Density, band gap, formation energy and mean nearest-neighbour distance of crystals that contain phosphorus

The table below lists the density, band gap, formation energy and mean nearest-neighbour distance of 13 crystals that contain phosphorus, all calculated with r2SCAN in VASP.

| crystal | structure | density (g/cm³) | band gap (eV) | formation energy (eV/atom) | mean nearest-neighbour distance (Å) |
|---|---|---|---|---|---|
| Al2In4P3N3 | P3m1 | 4.8 | 0.000 | -0.28 | 2.1913 |
| NaSrP | half-Heusler | 2.7 | 2.071 | -0.97 | 3.0462 |
| GaInAsP | Pmc2_1 | 5.0 | 0.956 | -0.41 | 2.4346 |
| TaNb2WP4 | Amm2 | 9.0 | 0.000 | -0.92 | 2.4963 |
| Sr4BiSb4P3 | I4mm | 5.1 | 0.000 | -0.72 | 2.7369 |
| Th2P2SeS | P2_1/m | 7.8 | 0.000 | -1.70 | 2.8581 |
| Al4Sb3P | Pmm2 | 3.9 | 0.924 | -0.33 | 2.5309 |
| Ru8Ge2BP | I4mm | 10.1 | 0.000 | 0.03 | 2.2812 |
| MgP4 | P2_1/c | 2.5 | 0.776 | -0.40 | 2.2637 |
| Al2GaInSb2P2 | Cm | 4.4 | 0.343 | -0.31 | 2.5062 |
| Pb2P2O7 | Fd-3m | 7.9 | 0.000 | -1.20 | 1.9391 |
| B2SbP | P-4m2 | 4.9 | 0.703 | 0.06 | 2.0742 |
| La2P | I4/mmm | 6.2 | 0.000 | -1.12 | 3.1071 |

The density is highest for Ru8Ge2BP (10.1 g/cm³) and lowest for MgP4 (2.5 g/cm³). There is a general tendency in the table for a higher density to go with a smaller band gap, although it does not hold for every pair. Compare GaInAsP and Al2GaInSb2P2. Although GaInAsP has the higher density (5.0 g/cm³, with 4.4 g/cm³ for Al2GaInSb2P2), its band gap is larger, at 0.956 eV against 0.343 eV. Although the density of GaInAsP (5.0 g/cm³) is close to that of Sr4BiSb4P3 (5.1 g/cm³), the band gap is quite different, 0.956 eV for GaInAsP and 0.000 eV for Sr4BiSb4P3. A caution: some of these crystals exist only on paper, and calculations like these cannot show whether they can be made.